# Band gap, electron affinity and ionisation energy of films with (110) faces

Using VASP, I obtained the band gap, electron affinity and ionisation energy of 11 films with (110) faces at the HSE06+D3(BJ) level. These calculated values are listed in the table. For the geometries, I used structures relaxed beforehand with a different method, PBE.

| crystal | crystal structure | film | band gap (eV) | electron affinity (eV) | ionisation energy (eV) |
|---|---|---|---|---|---|
| KBH4(110) | F-43m | 4.7 Å | 6.586 | 1.09 | 7.67 |
| CuCl(110) | zinc blende | 9.6 Å | 2.701 | 3.77 | 6.47 |
| CsCl(110) | rock salt | 7.5 Å | 5.001 | 1.23 | 6.23 |
| Al5As3P2(110) | – | 10 Å, P at the surface | 1.458 | 4.42 | 5.87 |
| AlAs(110) | zinc blende | 6.1 Å | 0.910 | 4.90 | 5.81 |
| HgSe(110) | zinc blende | 19.9 Å | 0.515 | 5.28 | 5.80 |
| InAs(110) | zinc blende | 8.8 Å | 1.395 | 3.90 | 5.29 |
| Al5Sb2As3(110) | – | 10 Å, Sb at the surface | 0.888 | 4.31 | 5.19 |
| InSb(110) | zinc blende | 11.7 Å | 1.078 | 3.83 | 4.91 |
| SrTe(110) | rock salt | 11.9 Å | 2.167 | 2.38 | 4.54 |
| LuN(110) | rock salt | 10.1 Å | 1.559 | 2.11 | 3.67 |

- The electron affinity ranges from 1.09 eV for KBH4(110) to 5.28 eV for HgSe(110).
- The band gap and the electron affinity broadly run against each other in this table. A larger band gap usually comes with a smaller electron affinity.
- An exception is CuCl(110): its band gap of 2.701 eV is larger than that of LuN(110) (1.559 eV), but its electron affinity is larger, 3.77 eV compared with 2.11 eV.